The volume per atom, formation energy and density of the 10 crystals that contain aluminium in the following table are calculated values, obtained with PBEsol as implemented in GPAW 26.7.0.

| crystal | volume per atom (Å³) | formation energy (eV/atom) | density (g/cm³) |
|---|---|---|---|
| Al4SbAs2P (I-4) | 23.7 | -0.3649 | 3.60 |
| AlGa2As3 (Pm) | 23.0 | -0.3451 | 4.71 |
| AlGaInAs3 (Cm) | 24.5 | -0.3065 | 4.92 |
| Al6Sb3AsP2 (Cm) | 25.0 | -0.2618 | 3.67 |
| Cr2AlC (P6_3/mmc) | 10.8 | -0.2242 | 5.48 |
| AlIn2Sb2As (P3m1) | 30.4 | -0.1206 | 5.24 |
| SrAl3Ge3Pb2H3 (R3) | 18.7 | -0.0740 | 5.94 |
| Al5Cu (P4/mmm) | 15.2 | -0.0619 | 3.61 |
| AlCu5AgSn (R3m) | 13.9 | -0.0231 | 8.53 |
| ZrHfAlCu (F-43m) | 17.7 | 0.1911 | 8.45 |

There is a general tendency for the formation energy to be higher in crystals whose density is higher. AlGaInAs3 and Al5Cu go against this: AlGaInAs3 has the higher density of the two (4.92 g/cm³ against 3.61 g/cm³), yet its formation energy is lower (-0.3065 eV/atom against -0.0619 eV/atom). Similar densities, 3.60 g/cm³ for Al4SbAs2P and 3.61 g/cm³ for Al5Cu, go here with distinctly different formation energies, -0.3649 eV/atom and -0.0619 eV/atom.